### Results for point defects in crystals that contain aluminium: distance to the site's neighbours and change in volume per atom

Listed below are the calculated distance to the site's neighbours and change in volume per atom of 10 point defects in crystals that contain aluminium. All values come from PBEsol calculations carried out in the unnamed code.

| crystal | crystal structure | defect | mean distance to neighbours (Å) | change in volume (%) |
|---|---|---|---|---|
| AlIn3N4 | P-43m | Ge-doped, cell of 32 atoms | 1.904 | 0.87 |
| Zr5Al2C3 | R-3m | 6.67% Ta | 2.296 | -1.21 |
| Al2AsP | Pm | Te-doped, cell of 48 atoms | 2.663 | 0.64 |
| AlPt3 | P4/mbm | 12.5% Zn | 2.685 | -0.04 |
| Al2Ru | Fddd | Pb-doped, cell of 48 atoms | 2.749 | 1.71 |
| Al | I4/mmm | 1.56% Ru | 2.750 | -0.96 |
| Al3Cu | C2/m | 2.08% Ga | 2.786 | -0.08 |
| Al2NiPt | I4/mmm | Au-doped, cell of 32 atoms | 2.800 | 0.75 |
| Al2Cu | I4/mcm | 3.12% Li | 2.914 | -0.11 |
| AlIn4Sb5 | Cm | Pb-doped, cell of 30 atoms | 2.942 | 1.19 |

Knowing the change in volume per atom of a crystal in this table gives no clear indication of its distance to the site's neighbours. The distance to the site's neighbours is largest for Pb-doped AlIn4Sb5, at 2.942 Å, and smallest for Ge-doped AlIn3N4, at 1.904 Å.